For 11 crystals that contain vanadium, we calculated the density, maximum atomic spin moment and volume per atom with PBEsol in VASP 6.6.1, and the results are collected in the table below.

```
crystal,structure,density (g/cm³),max. spin moment of an atom (μB),volume per atom (Å³)
NbVO4,P2_1/m,3.272,1.5,17.583
KVCuN2,P-4m2,4.028,0.8,14.971
Ti2TaVS8,Cmm2,4.328,0.8,18.675
VO2,fluorite,5.317,1.1,8.635
V2SbTe,P-6m2,7.267,1.5,20.064
VCoPb2O6,Pmm2,7.787,2.8,13.227
BiVO4,P-4m2,8.228,0.9,10.895
Hf2NbVO8,Pmm2,8.448,1.7,10.300
NbVIr2O8,Immm,8.484,0.9,10.704
VAl2Fe4W,P4/mmm,9.096,0.2,11.686
VPt4Si3,Pm,12.798,1.5,14.849
```

The maximum atomic spin moment ranges from 0.2 μB for VAl2Fe4W to 2.8 μB for VCoPb2O6. The volume per atom and the maximum atomic spin moment do not appear to be related in any systematic way here.